# Overview of crystals of space group P3m1 with calculated elastic constant C33, band gap and elastic constant C12

The values in this table come from PBE calculations in VASP 6.6.1 and cover the elastic constant C33, band gap and elastic constant C12 of 13 crystals of space group P3m1.

```json
[
  {"crystal": "NbMoCN", "C33 (GPa)": 743.31, "band gap (eV)": 0.0, "C12 (GPa)": 215.24},
  {"crystal": "HfWC", "C33 (GPa)": 457.00, "band gap (eV)": 0.0, "C12 (GPa)": 152.03},
  {"crystal": "MgGeN2", "C33 (GPa)": 268.07, "band gap (eV)": 0.0, "C12 (GPa)": 88.34},
  {"crystal": "Ga3As2N", "C33 (GPa)": 162.25, "band gap (eV)": 0.0, "C12 (GPa)": 58.09},
  {"crystal": "Al2InAsP2", "C33 (GPa)": 139.24, "band gap (eV)": 0.8, "C12 (GPa)": 42.57},
  {"crystal": "Mg2PCl", "C33 (GPa)": 98.13, "band gap (eV)": 1.8, "C12 (GPa)": 35.87},
  {"crystal": "MgCd3Se4", "C33 (GPa)": 73.15, "band gap (eV)": 0.9, "C12 (GPa)": 37.49},
  {"crystal": "Hg4TeSeS2", "C33 (GPa)": 73.02, "band gap (eV)": 0.0, "C12 (GPa)": 35.83},
  {"crystal": "Hg3TeSeS", "C33 (GPa)": 70.28, "band gap (eV)": 0.0, "C12 (GPa)": 30.76},
  {"crystal": "ZnCd2HgTe4", "C33 (GPa)": 69.42, "band gap (eV)": 0.2, "C12 (GPa)": 28.43},
  {"crystal": "CdHg2Te3", "C33 (GPa)": 58.82, "band gap (eV)": 0.0, "C12 (GPa)": 26.13},
  {"crystal": "GeSn2Te2Se", "C33 (GPa)": 37.19, "band gap (eV)": 0.4, "C12 (GPa)": 19.67},
  {"crystal": "Cd2AsI", "C33 (GPa)": 12.91, "band gap (eV)": 0.0, "C12 (GPa)": 27.94}
]
```

Ranking the crystals by elastic constant C33 and by elastic constant C12 gives broadly similar orders, with a higher elastic constant C33 usually meaning a higher elastic constant C12. Counter to this tendency, the elastic constant C12 of Mg2PCl (35.87 GPa) is lower than that of MgCd3Se4 (37.49 GPa), even though the elastic constant C33 of Mg2PCl is higher (98.13 GPa vs 73.15 GPa). Averaged over the 3 crystals that contain nitrogen, the elastic constant C12 is 120.56 GPa, compared with 43.67 GPa for the rest. NbMoCN has the highest elastic constant C12 in the table, at 215.24 GPa, and GeSn2Te2Se the lowest, at 19.67 GPa.

Measured band gaps are usually larger than those from PBE.